### Films that contain silver and their work function and net spin moment per atom

The work function and net spin moment per atom shown here for 7 films that contain silver were obtained by calculation, with PBEsol as the method and VASP as the program.

```
crystal         crystal structure                     film  work function (eV)  net moment per atom (μB)
Co4AgPd(110)                    –   7 Å, Ag at the surface                4.73                      1.23
CeAgSb2(100)               P4/nmm                    6.5 Å                3.98                      0.12
CoAg(11-20)                     –   8 Å, Ag at the surface                4.29                      0.83
Fe3Co5Ag2(110)                  –  10 Å, Ag at the surface                4.86                      1.61
LaCoAgGe2(100)              I-4m2                    8.4 Å                3.61                      0.15
CoAg2Sn(110)                F-43m                    4.5 Å                4.37                      0.26
CoCuAg2(110)                 P4mm                    3.8 Å                4.69                      0.42
```

On the whole, crystals with a larger net spin moment per atom also have a larger work function, though the pattern is not without exceptions. The tendency does not always hold. For CoAg(11-20) the net spin moment per atom is 0.83 μB, for CoAg2Sn(110) it is 0.26 μB. The work function of CoAg(11-20) is 4.29 eV, which is smaller than the 4.37 eV of CoAg2Sn(110). The work function spans from 3.61 eV for LaCoAgGe2(100) up to 4.86 eV for Fe3Co5Ag2(110).